Crystals of space group C2/m compared by density of states near the Fermi level and mean nearest-neighbour distance

The table below lists the density of states near the Fermi level and mean nearest-neighbour distance of 9 crystals of space group C2/m. I calculated all values with PBE in VASP 6.6.1.

```
crystal,DOS within 0.2 eV of the Fermi level (states/eV per atom),mean nearest-neighbour distance (Å)
Mg2TiB6,0.238,1.98
LuNiAg2O4,0.207,2.04
TiTa3C4,0.308,2.21
ZrHf3C2N2,0.239,2.28
CaZrPd4P4,0.345,2.45
Co2Pd,1.091,2.53
TiIn6W,0.571,2.97
In2Sn5,0.516,3.24
In4Sn,0.462,3.32
```

In4Sn has the largest mean nearest-neighbour distance here (3.32 Å), while Mg2TiB6 sits at the other end with 1.98 Å. I see a general tendency for the mean nearest-neighbour distance to be larger when the density of states near the Fermi level is higher. It is a tendency, not a law. The tendency does not hold for Co2Pd compared with In4Sn. Although the density of states near the Fermi level of Co2Pd is higher (1.091 states/eV per atom against 0.462 states/eV per atom), its mean nearest-neighbour distance, 2.53 Å, is smaller than the 3.32 Å of In4Sn.